# Overview of electron affinity, minimum direct gap and ionisation energy for films that contain oxygen

For 9 films that contain oxygen, the table lists electron affinity, minimum direct gap and ionisation energy. These are calculated values, obtained with r2SCAN+D3(BJ)-ATM in the unnamed plane-wave code. These calculations start from structures relaxed earlier with r2SCAN.

| crystal | crystal structure | film | electron affinity (eV) | minimum direct gap (eV) | ionisation energy (eV) |
|---|---|---|---|---|---|
| LiNbO2(11-20) | P6_3/mmc | 5.7 Å | 2.6 | 0.2 | 2.78 |
| ScIn2Cu3O6(010) | C2/m | 9.8 Å | 3.5 | 0.9 | 4.36 |
| AlInCu2O4(10-10) | P-3m1 | 5.3 Å | 4.1 | 1.5 | 4.95 |
| MgZn4O5(110) | I4/mmm | 4.3 Å | 3.5 | 2.2 | 5.10 |
| LaYO3(10-10) | R32 | 5.2 Å | 1.5 | 2.7 | 4.20 |
| LiNbO3(001) | C2/c | 19.6 Å | 3.3 | 3.2 | 6.47 |
| TiO2(11-20) | P6_222 | 9.5 Å | 4.2 | 3.4 | 7.56 |
| KNa2AsO4(100) | I-42m | 5.7 Å | 2.2 | 4.0 | 6.20 |
| ZrHf3O8(100) | Cmmm | 6.8 Å | 3.2 | 4.6 | 7.74 |

The minimum direct gap is largest for ZrHf3O8(100), at 4.6 eV, and smallest for LiNbO2(11-20), at 0.2 eV. If you compare two crystals, the one with the higher ionisation energy usually has the larger minimum direct gap as well. The trend breaks down for AlInCu2O4(10-10) and LaYO3(10-10). Although AlInCu2O4(10-10) has the higher ionisation energy of the two (4.95 eV and 4.20 eV), its minimum direct gap is smaller than that of LaYO3(10-10) (1.5 eV and 2.7 eV).